## Net spin moments per atom in a set of crystals of four elements

Below you'll find net spin moments per atom of 17 crystals of four elements, as calculated with PBE+U in VASP. Keep in mind that the mean atomic mass is simply worked out from the formula. Keep in mind that some of these crystals exist only on paper, and calculations of this kind cannot tell whether each one can be made.

```json
[
  {"crystal": "Li3Ni2O2F3", "structure": "I4/mmm", "net moment per atom (μB)": 0.00, "mean atomic mass (u)": 22.7},
  {"crystal": "CaLiCoF6", "structure": "Cc", "net moment per atom (μB)": 0.44, "mean atomic mass (u)": 24.4},
  {"crystal": "VCrO2F4", "structure": "P3_1", "net moment per atom (μB)": 0.38, "mean atomic mass (u)": 26.4},
  {"crystal": "Na5FeGe2O8", "structure": "C2", "net moment per atom (μB)": 0.31, "mean atomic mass (u)": 27.8},
  {"crystal": "V4Mn2O9F3", "structure": "Amm2", "net moment per atom (μB)": 0.72, "mean atomic mass (u)": 28.6},
  {"crystal": "Mn2NiO2F5", "structure": "P-1", "net moment per atom (μB)": 0.90, "mean atomic mass (u)": 29.6},
  {"crystal": "LiNiAs2O7", "structure": "P2_1", "net moment per atom (μB)": 0.09, "mean atomic mass (u)": 29.8},
  {"crystal": "Ca4ZrCr3O12", "structure": "Cmmm", "net moment per atom (μB)": 0.31, "mean atomic mass (u)": 30.0},
  {"crystal": "TiMn4Fe3O12", "structure": "Im-3", "net moment per atom (μB)": 1.30, "mean atomic mass (u)": 31.4},
  {"crystal": "Na2CoMo2O8", "structure": "P-1", "net moment per atom (μB)": 0.00, "mean atomic mass (u)": 32.7},
  {"crystal": "EuGa2B2O7", "structure": "Cmcm", "net moment per atom (μB)": 0.58, "mean atomic mass (u)": 35.4},
  {"crystal": "Sr4Cr3MoO12", "structure": "P4/mmm", "net moment per atom (μB)": 0.10, "mean atomic mass (u)": 39.7},
  {"crystal": "CsRbVF5", "structure": "Cmcm", "net moment per atom (μB)": 0.25, "mean atomic mass (u)": 45.5},
  {"crystal": "Cs2Na2VO4", "structure": "C2/m", "net moment per atom (μB)": 0.11, "mean atomic mass (u)": 47.4},
  {"crystal": "MnTlOF3", "structure": "P2_1", "net moment per atom (μB)": 0.00, "mean atomic mass (u)": 55.4},
  {"crystal": "Cs3Cd2CoF9", "structure": "Amm2", "net moment per atom (μB)": 0.20, "mean atomic mass (u)": 56.9},
  {"crystal": "EuZnW2O8", "structure": "P2/c", "net moment per atom (μB)": 0.58, "mean atomic mass (u)": 59.4}
]
```

No clear trend links net spin moment per atom to mean atomic mass in this set. If you take the 4 crystals that contain manganese, their net spin moment per atom averages 0.73 μB, while the rest come to 0.26 μB.